# Comparing change in volume per atom and distance to the site's neighbours among point defects in crystals that contain aluminium

The following table gives calculated values for the change in volume per atom and distance to the site's neighbours of 8 point defects in crystals that contain aluminium. The calculations were carried out in VASP 6.6.1 with SCAN.

| crystal | crystal structure | defect | change in volume (%) | mean distance to neighbours (Å) |
|---|---|---|---|---|
| AlCuTe2 | P3m1 | 25% Cl | -5.9 | 2.80 |
| Al2Ru | I4/mmm | Ge-doped, cell of 48 atoms | 0.1 | 2.79 |
| AlGa5As4P2 | Pm | 25% Ge | 0.2 | 2.45 |
| YAl2Ge2 | P-3m1 | As-doped, cell of 30 atoms | 0.4 | 2.56 |
| HfAlPd | half-Heusler | 25% Ag | 1.0 | 2.68 |
| Sc3AlInN5 | I4mm | 20% C | 2.6 | 2.32 |
| Al2GaIn3P6 | P3m1 | 16.7% Sn | 4.4 | 2.78 |
| Al4CO4 | Cmc2_1 | 12.5% S | 5.3 | 2.19 |

The change in volume per atom ranges from -5.9 % for AlCuTe2 with 25% Cl to 5.3 % for Al4CO4 with 12.5% S. There is a general tendency for the distance to the site's neighbours to be smaller where the change in volume per atom is larger. The trend does not hold for Al2GaIn3P6 with 16.7% Sn and AlGa5As4P2 with 25% Ge. Although the change in volume per atom of Al2GaIn3P6 with 16.7% Sn is larger (4.4 % compared with 0.2 %), its distance to the site's neighbours of 2.78 Å is larger than the 2.45 Å of AlGa5As4P2 with 25% Ge.